Band gap and lattice parameter a across crystals of space group Pm that contain phosphorus

I ran 10 crystals of space group Pm that contain phosphorus through VASP at the LAK level. The table gives their band gap and lattice parameter a.

| crystal | band gap (eV) | a (Å) |
|---|---|---|
| Y3Sc3FeSbP | 0.000 | 7.729 |
| Ga2In2SbAs2P | 0.000 | 7.443 |
| Ga4SbAs2P | 0.335 | 7.147 |
| GaIn2BP4 | 0.829 | 6.359 |
| Al3BAs2P2 | 1.354 | 5.422 |
| AlIn3P4 | 1.918 | 6.783 |
| Al2GaInP4 | 1.976 | 6.524 |
| Al3GaAs2P2 | 2.186 | 5.612 |
| Al3InAs2P2 | 2.227 | 5.737 |
| Na2AsPH8O10 | 4.942 | 5.331 |

The largest lattice parameter a in the table belongs to Y3Sc3FeSbP (7.729 Å). The smallest belongs to Na2AsPH8O10 (5.331 Å). Lattice parameter a and band gap tend to go opposite ways. Where the lattice parameter a is larger, the band gap is usually smaller.

Compare AlIn3P4 with GaIn2BP4. AlIn3P4 has a larger lattice parameter a (6.783 Å against 6.359 Å). Its band gap, though, is larger: 1.918 eV against 0.829 eV. The mean lattice parameter a is 7.440 Å for the 3 crystals that contain antimony. For all others it is 5.967 Å.